### Log entry: effective electron mass, band gap and effective hole mass of crystals of space group P-43m

This entry collects effective electron mass, band gap and effective hole mass of 6 crystals of space group P-43m. We calculated everything with LDA, using FLEUR MaX-R8.1. The structures used here were relaxed with PBE first. The column for mean atomic mass is just taken from the formula, no calculation involved.

| crystal | electron mass (mₑ) | band gap (eV) | hole mass (mₑ) | mean atomic mass (u) |
|---|---|---|---|---|
| Sc3AlN4 | 0.47 | 2.350 | 1.95 | 27.2 |
| ScAl3N4 | 0.70 | 3.148 | 1.87 | 22.7 |
| SiC7 | 0.43 | 2.604 | 0.42 | 14.0 |
| SnC7 | 0.48 | 1.401 | 0.37 | 25.3 |
| GeC7 | 0.44 | 2.367 | 0.36 | 19.6 |
| GaB3P4 | 0.23 | 0.353 | 0.24 | 28.3 |

- Of all crystals in the table, ScAl3N4 has the largest band gap (3.148 eV) and GaB3P4 the smallest band gap (0.353 eV).
- There is a general tendency for a larger band gap to come with a lower mean atomic mass.
- Compare Sc3AlN4 with SnC7: band gap is 2.350 eV and 1.401 eV, mean atomic mass is 27.2 u and 25.3 u. So Sc3AlN4 has the larger band gap but the higher mean atomic mass.
- The band gap drops steadily down the group: SiC7 2.604 eV, GeC7 2.367 eV, SnC7 1.401 eV.
- Sc3AlN4 and GeC7 sit side by side in band gap, at 2.350 eV and 2.367 eV, but come apart in mean atomic mass, at 27.2 u and 19.6 u.

Band gaps calculated with LDA are usually smaller than measured ones.